Calculations with PBE, run in VASP, provide the refractive index and mean nearest-neighbour distance of the 11 crystals that contain oxygen in the table below.

```
crystal             long-wavelength refractive index  mean nearest-neighbour distance (Å)
SrTiSnPbO6 (F-43m)                             2.455                                2.157
KLaHfTiO6 (F-43m)                              2.367                                2.151
Sr2AlSbO6 (Fm-3m)                              2.000                                2.109
ScNbO4 (P-4m2)                                 2.605                                2.015
BaCu2O2 (I4_1/amd)                             2.417                                2.007
YAlO3 (Pnma)                                   2.028                                1.989
BaMgTi2O6 (Amm2)                               2.235                                1.954
Ti2GePbO6 (I4mm)                               2.396                                1.954
Al2O3 (R-3)                                    1.775                                1.865
GeO2 (Pnma)                                    1.871                                1.797
SrSO3 (P2_1/m)                                 1.752                                1.767
```

The mean nearest-neighbour distance ranges from 1.767 Å for SrSO3 to 2.157 Å for SrTiSnPbO6. The refractive index and the mean nearest-neighbour distance tend to rise together: a higher refractive index usually comes with a larger mean nearest-neighbour distance. Ti2GePbO6 runs against this tendency: its refractive index is higher than that of Sr2AlSbO6 (2.396 against 2.000), yet its mean nearest-neighbour distance is smaller (1.954 Å against 2.109 Å).